Below are the band gap, minimum optical phonon frequency, maximum zone-centre phonon frequency without LO shift and mean nearest-neighbour distance for 12 crystals that contain silicon. All values are my own calculations, done with AM05 in VASP 6.6.1.

\begin{tabular}{lrrrrr}
\hline
crystal & structure & band gap (eV) & min. optical phonon at Γ (cm⁻¹) & max. phonon at Γ, no LO shift (cm⁻¹) & mean nearest-neighbour distance (Å) \\
\hline
ZrSiO4 & I4\_1/amd & 4.69 & 134 & 997.1 & 1.72 \\
SiO2 & Pa-3 & 4.45 & 321 & 808.1 & 1.82 \\
HfSiC2 & P-4m2 & 0.00 & 212 & 749.1 & 1.99 \\
SrSiO3 & cubic perovskite & 2.90 & 243 & 620.2 & 1.98 \\
Si5Ge3 & Pmm2 & 0.34 & 80 & 485.7 & 2.38 \\
Si2Ge & Imm2 & 0.49 & 99 & 478.3 & 2.37 \\
SiGe & P3m1 & 0.41 & 64 & 473.4 & 2.39 \\
SiGe2 & C2/m & 0.48 & 84 & 460.1 & 2.39 \\
W2MoSi6 & C222 & 0.00 & 157 & 430.5 & 2.55 \\
HfSiS & P4/nmm & 0.00 & 101 & 384.0 & 2.57 \\
CoSi2 & fluorite & 0.00 & 346 & 349.6 & 2.30 \\
RuSi2 & fluorite & 0.00 & 272 & 273.1 & 2.44 \\
\hline
\end{tabular}

The maximum zone-centre phonon frequency without LO shift ranges from 273.1 cm⁻¹ for RuSi2 to 997.1 cm⁻¹ for ZrSiO4. As a rule in this table, a larger mean nearest-neighbour distance goes together with a lower maximum zone-centre phonon frequency without LO shift. An exception is SiGe: its mean nearest-neighbour distance is larger than that of CoSi2 (2.39 Å against 2.30 Å), yet its maximum zone-centre phonon frequency without LO shift is higher (473.4 cm⁻¹ against 349.6 cm⁻¹). Taking only the 3 crystals that contain oxygen, I get a mean maximum zone-centre phonon frequency without LO shift of 808.5 cm⁻¹, against 453.8 cm⁻¹ for all other entries.